### Minimum direct gap, ionisation energy, mean nearest-neighbour distance and surface energy, computed for films with (11-20) faces that contain sulfur

This table lists minimum direct gap, ionisation energy, mean nearest-neighbour distance and surface energy for 9 films with (11-20) faces that contain sulfur, all calculated with PBE in VASP.

<table>
<tr><th>crystal</th><th>crystal structure</th><th>film</th><th>minimum direct gap (eV)</th><th>ionisation energy (eV)</th><th>mean nearest-neighbour distance (Å)</th><th>surface energy (J/m²)</th></tr>
<tr><td>Zn2SeS(11-20)</td><td>R3m</td><td>4.0 Å</td><td>2.62</td><td>5.975</td><td>2.308</td><td>0.3</td></tr>
<tr><td>Zn5SeS4(11-20)</td><td>R3m</td><td>5.8 Å</td><td>2.31</td><td>5.957</td><td>2.314</td><td>0.4</td></tr>
<tr><td>Sr2SO(11-20)</td><td>R-3m</td><td>7.9 Å</td><td>2.23</td><td>4.197</td><td>2.503</td><td>0.6</td></tr>
<tr><td>Zn3Cd2S5(11-20)</td><td>R3m</td><td>7.9 Å</td><td>2.06</td><td>6.115</td><td>2.362</td><td>0.3</td></tr>
<tr><td>KYS2(11-20)</td><td>R-3m</td><td>6.1 Å</td><td>1.82</td><td>4.277</td><td>2.783</td><td>0.7</td></tr>
<tr><td>MgHgS2(11-20)</td><td>R3m</td><td>8.3 Å</td><td>1.71</td><td>6.117</td><td>2.442</td><td>0.3</td></tr>
<tr><td>Cd2HgSeS2(11-20)</td><td>P3m1</td><td>4.3 Å</td><td>1.70</td><td>5.783</td><td>2.511</td><td>0.2</td></tr>
<tr><td>KInS2(11-20)</td><td>R-3m</td><td>5.9 Å</td><td>1.68</td><td>4.566</td><td>2.682</td><td>0.3</td></tr>
<tr><td>Pb2TeS(11-20)</td><td>R-3m</td><td>4.4 Å</td><td>1.60</td><td>4.853</td><td>2.816</td><td>0.2</td></tr>
</table>

Crystals with a larger minimum direct gap mostly have a smaller mean nearest-neighbour distance. KYS2(11-20) and Cd2HgSeS2(11-20) don't follow the trend. The minimum direct gap of KYS2(11-20) is 1.82 eV, that of Cd2HgSeS2(11-20) 1.70 eV, yet KYS2(11-20) has the larger mean nearest-neighbour distance: 2.783 Å against 2.511 Å.